Band gap, density of states near the Fermi level and mean nearest-neighbour distance computed for crystals that contain scandium

The table lists band gap, density of states near the Fermi level and mean nearest-neighbour distance for 11 crystals that contain scandium, calculated with r2SCAN in VASP.

| crystal | band gap (eV) | DOS within 0.2 eV of the Fermi level (states/eV per atom) | mean nearest-neighbour distance (Å) |
|---|---|---|---|
| LaScGe (I4/mmm) | 0.0 | 1.2 | 3.02 |
| ScSn2 (cubic Laves) | 0.0 | 1.2 | 3.18 |
| ScAlAu (half-Heusler) | 0.0 | 1.1 | 2.73 |
| Lu3Sc5S (P-62m) | 0.0 | 1.1 | 2.96 |
| Y3Sc3FeSb2 (Amm2) | 0.0 | 0.9 | 2.88 |
| Sc2Al2Sn (P4/mbm) | 0.0 | 0.4 | 2.72 |
| ScGa2 (P6/mmm) | 0.0 | 0.4 | 2.64 |
| ScP2S4I (P4/mmm) | 0.0 | 0.3 | 2.42 |
| ScBP2 (P-3m1) | 0.0 | 0.2 | 2.25 |
| Sc2GaP3 (P-6m2) | 0.0 | 0.2 | 2.64 |
| ScCuSn (half-Heusler) | 0.0 | 0.1 | 2.69 |

The mean nearest-neighbour distance is largest for ScSn2 at 3.18 Å and smallest for ScBP2 at 2.25 Å. Crystals with a larger mean nearest-neighbour distance mostly have a higher density of states near the Fermi level as well. The trend breaks for ScCuSn and ScP2S4I. Although the mean nearest-neighbour distance of ScCuSn is larger, at 2.69 Å against 2.42 Å, its density of states near the Fermi level of 0.1 states/eV per atom is lower than the 0.3 states/eV per atom of ScP2S4I. With mean nearest-neighbour distances of 2.73 Å and 2.72 Å, ScAlAu and Sc2Al2Sn are almost equal in mean nearest-neighbour distance, while their densities of states near the Fermi level of 1.1 states/eV per atom and 0.4 states/eV per atom differ clearly.